The table lists 11 crystals that contain oxygen with their mean nearest-neighbour distance, density and band gap. We calculated these values with PBEsol, using Quantum ESPRESSO. The calculations do not produce the mean atomic mass. We obtain it from the formula of each crystal.

| crystal | structure | mean atomic mass (u) | mean nearest-neighbour distance (Å) | density (g/cm³) | band gap (eV) |
|---|---|---|---|---|---|
| MgCuO2 | R-3m | 29.96 | 2.10 | 5.30 | 0.0 |
| SiSn3O8 | Immm | 42.68 | 1.90 | 6.41 | 1.4 |
| TaNbO5 | Cm | 50.55 | 1.88 | 6.07 | 2.1 |
| Ge2SbPO | Cm | 62.80 | 2.09 | 4.77 | 0.0 |
| Hf2GeO6 | C222 | 58.40 | 1.83 | 4.43 | 4.4 |
| LaYBe2O5 | Cc | 36.20 | 1.77 | 5.61 | 4.5 |
| Na2W3O9 | P-3m1 | 52.96 | 2.03 | 7.16 | 0.0 |
| Na3AgO2 | R-3m | 34.81 | 2.09 | 2.94 | 1.3 |
| ZrHfO4 | I-4m2 | 55.62 | 2.06 | 6.57 | 4.1 |
| SiTeO4 | Cmmm | 36.61 | 1.86 | 5.55 | 0.2 |
| ZrAl2PbO6 | Imm2 | 44.84 | 1.97 | 7.08 | 2.3 |

A larger mean nearest-neighbour distance usually goes with a smaller band gap in this set. Compare ZrHfO4 with SiTeO4. The mean nearest-neighbour distance is larger for ZrHfO4 (2.06 Å against 1.86 Å). The band gap is larger for ZrHfO4 (4.1 eV against 0.2 eV). The comparison of Na3AgO2 with Na2W3O9 gives another counterexample. For Na3AgO2, the mean nearest-neighbour distance is 2.09 Å, and for Na2W3O9, it is 2.03 Å. Despite the larger mean nearest-neighbour distance, Na3AgO2 has a band gap of 1.3 eV, which is larger than the 0.0 eV of Na2W3O9.

Band gaps calculated with PBEsol are usually smaller than measured ones.